Crystals that contain sulfur: minimum direct gap and formation energy

Calculations with PBEsol, run in VASP, supply the minimum direct gap and formation energy of the 8 crystals that contain sulfur in the table.

```
crystal            minimum direct gap (eV)  formation energy (eV/atom)
MoSnS4 (I-4)                          0.27                      -0.293
Pb5Te2Se2S (R3m)                      0.38                      -0.466
Pb5TeS4 (I-4m2)                       0.39                      -0.249
Na5AlSe2S2 (P2_1)                     2.39                      -1.106
Zr3HfS8 (Amm2)                        0.84                      -1.392
VBS4 (I-4)                            0.54                      -0.427
HfTiS4 (Pc)                           0.55                      -1.341
KInP2S7 (C2)                          2.08                      -0.537
```

As a rule, the crystals with the larger minimum direct gap show the lower formation energy. Compare Na5AlSe2S2 with Zr3HfS8: the minimum direct gap of Na5AlSe2S2, 2.39 eV, exceeds that of Zr3HfS8, 0.84 eV, yet the formation energy of Na5AlSe2S2, -1.106 eV/atom, is higher than the -1.392 eV/atom of Zr3HfS8.

VBS4 and HfTiS4 have nearly the same minimum direct gap, 0.54 eV and 0.55 eV, but their formation energy differs clearly: -0.427 eV/atom against -1.341 eV/atom. Of all entries, Na5AlSe2S2 shows the largest minimum direct gap (2.39 eV), while MoSnS4 shows the smallest (0.27 eV).